Here we look at 10 films that contain calcium. The table shows their minimum direct gap, electron affinity and ionisation energy. We calculated these values with HSE06, using VASP. The structures used here were not relaxed with the same method. They were relaxed beforehand with PBEsol.

```
crystal                crystal structure                     film  minimum direct gap (eV)  electron affinity (eV)  ionisation energy (eV)
Sr4Ca6S5F10(11-20)                     –  10 Å, Sr at the surface                    3.620                     1.1                     4.6
CaF2(111)                       fluorite                   15.6 Å                    8.802                     1.1                     9.7
Ca2SF2(11-20)                          –  10 Å, Ca at the surface                    3.968                     1.3                     5.2
CaBr2(001)                          Pnnm                   10.8 Å                    5.509                     1.8                     7.3
K3Ca3C3S2O7F3(11-20)                   –    8 Å, S at the surface                    4.429                     1.9                     6.3
K3Ca3Se2C3O7F3(11-20)                  –   8 Å, Se at the surface                    3.735                     2.0                     5.7
Ca2ZnN2(110)                      I4/mmm                   10.0 Å                    1.991                     2.3                     4.1
SrCaPBr(110)                           –   9 Å, Ca at the surface                    1.318                     2.3                     3.7
CaTe(001)                      rock salt                   18.9 Å                    2.411                     2.7                     5.1
CaCd2As2(11-20)                    P-3m1                    8.7 Å                    1.069                     3.4                     4.5
```

Let us start with the ionisation energy. CaF2(111) has the highest ionisation energy in the table, at 9.7 eV. SrCaPBr(110) has the lowest, at 3.7 eV. A pattern appears when we sort by ionisation energy. As the ionisation energy becomes higher, the minimum direct gap mostly becomes larger. Some crystals may break the pattern. Be careful with this trend. For K3Ca3Se2C3O7F3(11-20), the ionisation energy is 5.7 eV and the minimum direct gap is 3.735 eV. For Ca2SF2(11-20), the ionisation energy is 5.2 eV and the minimum direct gap is 3.968 eV. Here the higher ionisation energy comes with a minimum direct gap that is smaller.